Calculated band gaps, crystals that contain aluminium

We calculate band gaps for 18 crystals that contain aluminium with HSE06@PBE, running GPAW, and list the results below. We take structures that were relaxed beforehand with LDA, not with the method of these calculations. The column of mean atomic mass comes from the chemical formula alone.

```
crystal             mean atomic mass (u)  band gap (eV)
AlInAs2 (P-4m2)                    72.91            1.5
Al5As4P (I-4)                      46.56            2.1
AlGaIn2O6 (Cm)                     42.23            3.5
Al2InP3 (I-4m2)                    43.62            2.2
Al4InBN6 (P3m1)                    26.47            2.6
YAlAsP (R3m)                       55.45            2.0
GaAl3As4 (Cm)                      56.29            1.8
AlGa6InAs6P2 (Cm)                  66.98            1.5
AlInAsP (R3m)                      61.92            1.6
AlSb (wurtzite)                    74.37            1.6
Al2GaN3 (P6_3mc)                   27.62            4.7
Al2GaAsP2 (P3m1)                   43.43            1.8
TaAlSn2O6 (P4/mmm)                 54.13            2.2
GaAlP2 (Pmc2_1)                    39.66            2.1
TaAlSi2O8 (I-4m2)                  32.67            6.0
AlN (wurtzite)                     20.49            5.7
Al5InSb6 (P31m)                    81.69            1.5
Al2AsP (P-4m2)                     39.96            1.9
```

The 3 crystals that contain nitrogen have a mean band gap of 4.3 eV. The others average 2.2 eV. The band gap and the mean atomic mass tend to move in opposite directions: a larger band gap usually comes with a lower mean atomic mass. Compare TaAlSn2O6 with Al2AsP: the band gap of TaAlSn2O6 is larger (2.2 eV against 1.9 eV), and still its mean atomic mass is higher, at 54.13 u against 39.96 u.